### Calculated density, elastic constant C11 and shear modulus for crystals that contain gold

Let's look at 11 crystals that contain gold. We use SIESTA with AM05 to calculate their density, elastic constant C11 and shear modulus, and the table sums them up.

```
crystal             density (g/cm³)  C11 (GPa)  shear modulus (GPa)
Co3Au (Cu3Au type)             12.9      271.3                94.11
Fe3Au (Cu3Au type)             11.9      232.0                71.71
HfAu (CsCl type)               16.5      167.8                15.36
LuAu (CsCl type)               14.7      163.4                47.06
YAu (CsCl type)                10.8      151.0                40.67
NaAu2 (P6/mmm)                 12.2      142.8                22.93
AgAu3O2 (R-3m)                 11.7      125.3                 9.82
Al5AuS8 (F-43m)                 3.8      120.6                35.54
LiAu (CsCl type)               11.8       79.0                21.69
RbAu3PBr (P3m1)                 7.7       47.7                10.45
Rb2Au6P2IBr (P3m1)              7.4       43.9                 8.74
```

- Of all these crystals, Rb2Au6P2IBr shows the lowest shear modulus at 8.74 GPa, while Co3Au reaches 94.11 GPa, the highest shear modulus here.
- The table shows a clear tendency. Crystals whose shear modulus is higher mostly have an elastic constant C11 that is higher too.
- Al5AuS8 breaks this: its shear modulus is 35.54 GPa against 15.36 GPa for HfAu, so it has the higher shear modulus, yet its elastic constant C11 of 120.6 GPa is lower than the 167.8 GPa of HfAu.